The table lists the density of states near the Fermi level, work function and maximum atomic spin moment of 10 films with (100) faces, calculated with r2SCAN in the unnamed plane-wave code. The crystal structures were relaxed beforehand with PBE, a different method from the one used for these values.

| crystal | crystal structure | film | DOS within 0.2 eV of the Fermi level (states/eV per atom) | work function (eV) | max. spin moment of an atom (μB) |
|---|---|---|---|---|---|
| LiLaVO4(100) | P4/nmm | 3.8 Å | 0.24 | 2.66 | 0.74 |
| VO2(100) | P4_2/mnm | 11.5 Å | 0.34 | 6.05 | 1.09 |
| Mn2SiGe(100) | P2_1 | 4.6 Å | 0.52 | 4.33 | 3.22 |
| Mn2AlSb(100) | P2_1 | 14.8 Å | 0.56 | 4.25 | 3.69 |
| FeCo(100) | Cmmm | 5.6 Å | 0.61 | 3.76 | 3.16 |
| Fe7Ru2C3(100) | – | 8 Å, Ru at the surface | 0.61 | 4.24 | 3.00 |
| MnFeCo5(100) | – | 8 Å, Mn at the surface | 0.67 | 3.90 | 3.94 |
| Fe2Co5(100) | C2/m | 11.8 Å | 0.72 | 4.12 | 3.16 |
| FeNi(100) | C2/m | 12.4 Å | 0.84 | 4.86 | 3.11 |
| Ni3Pt(100) | C2/m | 8.5 Å | 0.90 | 4.95 | 1.00 |

For the maximum atomic spin moment, the extremes are MnFeCo5(100) at 3.94 μB and LiLaVO4(100) at 0.74 μB. Sorting by work function does not bring the maximum atomic spin moment into any recognisable order for this set.